# Maximum atomic spin moment and density of crystals that contain tin

We calculated the maximum atomic spin moment and density of 8 crystals that contain tin with PBEsol, using VASP, and collected the results in the table. Unlike the other columns, the mean atomic mass comes from the chemical formula, not from the calculations.

```
crystal      structure  max. spin moment of an atom (μB)  density (g/cm³)  mean atomic mass (u)
Li6CoSn2         P-62m                               1.4             3.66                  37.6
MnAg2SnS4        I-42m                               4.1             4.77                  64.7
BaFe2SnO6          R32                               2.7             6.82                  46.4
LaGdAg4Sn4        P4mm                               6.7             8.52                 120.2
Mn3GaCo3Sn        P4mm                               2.6             8.93                  66.3
TiV3Co8Sn4       Pm-3m                               1.0             9.03                  71.7
Fe3Sn       Cu3Au type                               2.2             9.07                  71.6
Co3PtSnS2         R-3m                               0.8             9.12                  79.2
```

As a rule, the higher the mean atomic mass, the higher the density, though not without exceptions. One pair that goes against it is LaGdAg4Sn4 (mean atomic mass 120.2 u, density 8.52 g/cm³) and Fe3Sn (mean atomic mass 71.6 u, density 9.07 g/cm³). LaGdAg4Sn4 has the higher mean atomic mass, yet its density is lower. Although the atoms of LaGdAg4Sn4 are heavier than those of Fe3Sn, it is the less dense of the two, because its volume per atom of 23.428 Å³ is larger than the 13.100 Å³ of Fe3Sn.